Calculations with PBEsol in Quantum ESPRESSO gave the band gap and volume per atom shown here. The table contains 10 crystals of space group I-42d. The mean atomic mass was taken from the formula, not from the calculations.

```json
[
  {"crystal": "GePbP2", "band gap (eV)": 0.00, "volume per atom (Å³)": 22.9, "mean atomic mass (u)": 85.4},
  {"crystal": "InCuSe2", "band gap (eV)": 0.00, "volume per atom (Å³)": 24.0, "mean atomic mass (u)": 84.1},
  {"crystal": "MgSiSb2", "band gap (eV)": 0.87, "volume per atom (Å³)": 29.8, "mean atomic mass (u)": 74.0},
  {"crystal": "AlAgSe2", "band gap (eV)": 1.06, "volume per atom (Å³)": 24.1, "mean atomic mass (u)": 73.2},
  {"crystal": "SnS2", "band gap (eV)": 1.74, "volume per atom (Å³)": 27.6, "mean atomic mass (u)": 60.9},
  {"crystal": "CdSiP2", "band gap (eV)": 1.23, "volume per atom (Å³)": 20.8, "mean atomic mass (u)": 50.6},
  {"crystal": "BeSiAs2", "band gap (eV)": 0.90, "volume per atom (Å³)": 18.8, "mean atomic mass (u)": 46.7},
  {"crystal": "AlCuS2", "band gap (eV)": 1.71, "volume per atom (Å³)": 18.0, "mean atomic mass (u)": 38.7},
  {"crystal": "CaGeN2", "band gap (eV)": 2.78, "volume per atom (Å³)": 13.0, "mean atomic mass (u)": 35.2},
  {"crystal": "CaTiN2", "band gap (eV)": 2.62, "volume per atom (Å³)": 14.0, "mean atomic mass (u)": 29.0}
]
```

MgSiSb2 has the largest volume per atom, with 29.8 Å³. CaGeN2 has the smallest, with 13.0 Å³. In most cases, the crystal with the larger volume per atom also has the higher mean atomic mass. Some pairs break this pattern. SnS2 and GePbP2 go against this tendency. SnS2 has the larger volume per atom of the two (27.6 Å³ against 22.9 Å³). Yet its mean atomic mass is lower (60.9 u against 85.4 u).